# Calculated band gaps for crystals that contain tin

The table below lists the band gaps of 11 crystals that contain tin, calculated with HSE06@PBE in GPAW 26.7.0. The crystal structures had been relaxed with rev-vdW-DF2 before these calculations. The column for mean atomic mass came from the formula alone, not from the calculations.

| crystal | band gap (eV) | mean atomic mass (u) |
|---|---|---|
| MgSnF4 (Pmn2_1) | 4.76 | 36.50 |
| GeSnF4 (P4/nmm) | 3.75 | 44.56 |
| TaSn2BiO6 (Pmm2) | 2.55 | 72.33 |
| Sn7PbO8 (Cm) | 1.90 | 72.89 |
| Ge3SnS4 (Pm) | 1.51 | 58.10 |
| Mg2CdSn5Se8 (Pm) | 1.14 | 86.65 |
| Sn3Se5S (P3m1) | 1.07 | 87.01 |
| SnPbSeS (P3m1) | 1.07 | 109.24 |
| SnPbTeSe (Pmn2_1) | 0.86 | 133.12 |
| Sn8Te2Se5S (Pm) | 0.78 | 101.99 |
| Ge2Sn2TeSe2S (Pm) | 0.63 | 87.54 |

There was a general trend in the table for the mean atomic mass to be lower when the band gap was larger. Comparing SnPbSeS with Ge2Sn2TeSe2S gave an exception. SnPbSeS had a larger band gap, 1.07 eV against 0.63 eV, and still a mean atomic mass that was higher, 109.24 u against 87.54 u. The band gap ranged from 0.63 eV for Ge2Sn2TeSe2S to 4.76 eV for MgSnF4. We split the table into the 6 crystals that contain selenium and the rest. Their mean band gaps were 0.93 eV and 2.89 eV.